We have now calculated the change in volume per atom, distance to the site's neighbours and substitution energy for 18 titanium-doped crystals, using PBEsol in VASP, and the results are collected in the table.

```
crystal    crystal structure                                                               defect  change in volume (%)  mean distance to neighbours (Å)  substitution energy (eV)
YScF6                  Fm-3m                                           Ti-doped, cell of 32 atoms                −8.730                             1.99                      3.71
YSb                rock salt                                           Ti-doped, cell of 32 atoms                −1.788                             2.90                      2.17
ZrHfSi2S2               P4mm                                           Ti-doped, cell of 24 atoms                −1.442                             2.66                      0.87
ScInN2                P4/mmm                                           Ti-doped, cell of 32 atoms                −0.980                             2.20                      1.22
ZrSiS                 P4/nmm  Ti-doped, −2.4% biaxial strain in the (001) plane, cell of 24 atoms                −0.860                             2.66                      0.74
ZrWN2                    P-6                                           Ti-doped, cell of 36 atoms                −0.854                             2.01                      0.06
AlGa2InO6                 R3                                           Ti-doped, cell of 40 atoms                −0.765                             2.06                     −2.65
W2MoN3                 P-6m2                                           Ti-doped, cell of 24 atoms                −0.689                             2.15                     −4.10
Ta2O5                   Cmmm                                           Ti-doped, cell of 28 atoms                −0.637                             1.98                      1.75
Zr3HfO8                 Pmm2                                           Ti-doped, cell of 24 atoms                −0.594                             1.88                      1.43
Ta4NbC5                 C2/m                                           Ti-doped, cell of 30 atoms                −0.584                             2.20                     −0.86
Nb4Al2CN               P-3m1                                           Ti-doped, cell of 32 atoms                −0.488                             2.11                     −0.52
TaNbC2                 P-6m2                                           Ti-doped, cell of 32 atoms                −0.487                             2.13                     −0.55
HfTaNb2C4             P4/mmm                                           Ti-doped, cell of 32 atoms                −0.442                             2.23                     −0.56
TaV2             cubic Laves                                           Ti-doped, cell of 24 atoms                −0.255                             2.95                      0.62
TaAl3                 I4/mmm                                           Ti-doped, cell of 36 atoms                −0.008                             2.80                     −0.43
GaInSbAs                P3m1                                           Ti-doped, cell of 36 atoms                 0.614                             2.62                      0.79
K2NaGaAs2               C2/c                                           Ti-doped, cell of 24 atoms                 0.809                             2.52                     −0.36
```

At the top end of the distance to the site's neighbours column is Ti-doped TaV2 (2.95 Å), and at the bottom end is Ti-doped Zr3HfO8 (1.88 Å). The distance to the site's neighbours and the change in volume per atom don't seem to be connected in any clear way here. Splitting the table, we find a mean distance to the site's neighbours of 1.97 Å for the 3 crystals that contain oxygen and 2.41 Å for the others.